**Crystals that contain iron and their calculated maximum atomic spin moment and Fermi velocity**

The following table covers 6 crystals that contain iron. Their maximum atomic spin moment and Fermi velocity are not measured values but results of vdW-DF2 calculations that I carried out with SIESTA. I took the structures from an earlier relaxation with PBEsol.

| crystal | structure | max. spin moment of an atom (μB) | mean Fermi velocity (×10⁵ m/s) |
|---|---|---|---|
| FePd3 | P4/mmm | 3.006 | 4.9 |
| FeNiB2 | Amm2 | 1.186 | 3.6 |
| FeCo3 | P4/mmm | 2.444 | 3.2 |
| Fe2CoNi | Pmmm | 2.570 | 3.1 |
| FeNi3 | P4/mmm | 2.572 | 2.8 |
| Fe3Si | Fm-3m | 2.513 | 2.8 |

In this table, the Fermi velocity and the maximum atomic spin moment show no clear relation to each other. The maximum atomic spin moment ranges from 1.186 μB for FeNiB2 to 3.006 μB for FePd3.